Below are the formation energy and mean nearest-neighbour distance of 11 crystals of space group Pmmm that contain silicon. We calculated them with PBEsol, using VASP.

```
crystal     formation energy (eV/atom)  mean nearest-neighbour distance (Å)
ZrTa7Si8                       -0.3348                                2.583
Fe3NiSi8                       -0.4360                                2.296
Zr2TaNbSi4                     -0.4661                                2.653
Co2PdRuSi8                     -0.4708                                2.322
Hf7VSi8                        -0.4910                                2.673
ZrVPd2Si4                      -0.5577                                2.596
Zr2SiGeSe8                     -0.5958                                2.532
SiGe2SnO8                      -1.9138                                1.878
HfSiGe2O8                      -2.3515                                1.882
Si3GeO8                        -2.5383                                1.787
HfTiSi2O8                      -2.9214                                1.852
```

- ZrTa7Si8 has the highest formation energy in the table, at -0.3348 eV/atom. HfTiSi2O8 has the lowest formation energy, at -2.9214 eV/atom.
- Compare the mean nearest-neighbour distance with the formation energy. In most cases the crystal whose mean nearest-neighbour distance is larger also has the higher formation energy.
- ZrVPd2Si4 is an exception. Its mean nearest-neighbour distance is larger than that of Fe3NiSi8 (2.596 Å against 2.296 Å). Yet its formation energy is lower: -0.5577 eV/atom against -0.4360 eV/atom.
- The mean formation energy is -2.4312 eV/atom for the 4 crystals that contain oxygen, and -0.4789 eV/atom for the rest.